# Formation energy, transverse speed of sound and elastic constant C11 for a set of crystals of space group P6_3/mmc

The table below lists the formation energy, transverse speed of sound and elastic constant C11 of 13 crystals of space group P6_3/mmc, all calculated with PET-OMat-S in UPET 0.3.1.

```
crystal   formation energy (eV/atom)  transverse speed of sound (km/s)  C11 (GPa)
Na3Bi                        -0.3695                               1.6      34.03
Na3Sb                        -0.4326                               2.0      37.85
Na3As                        -0.4163                               2.3      41.92
Na3P                         -0.3506                               2.9      47.26
LiTi2                         0.3640                               3.1     111.79
MgSc2N                       -0.9949                               3.5     161.26
ScTl3C3                       1.0487                               2.0     174.86
AlMo3C2                      -0.1107                               3.7     325.57
Nb2CrCo3                     -0.1532                               3.3     344.75
Co2Mo                         0.0205                               3.3     359.58
Nb2RuC                       -0.3156                               3.2     379.57
ScMoC2                       -0.4740                               4.8     433.52
MgWN2                        -0.9558                               4.4     592.47
```

In most cases, a crystal whose transverse speed of sound is higher also has a higher elastic constant C11. Compared with Nb2RuC, MgSc2N has the higher transverse speed of sound (3.5 km/s against 3.2 km/s), yet its elastic constant C11 of 161.26 GPa is lower than the 379.57 GPa of Nb2RuC.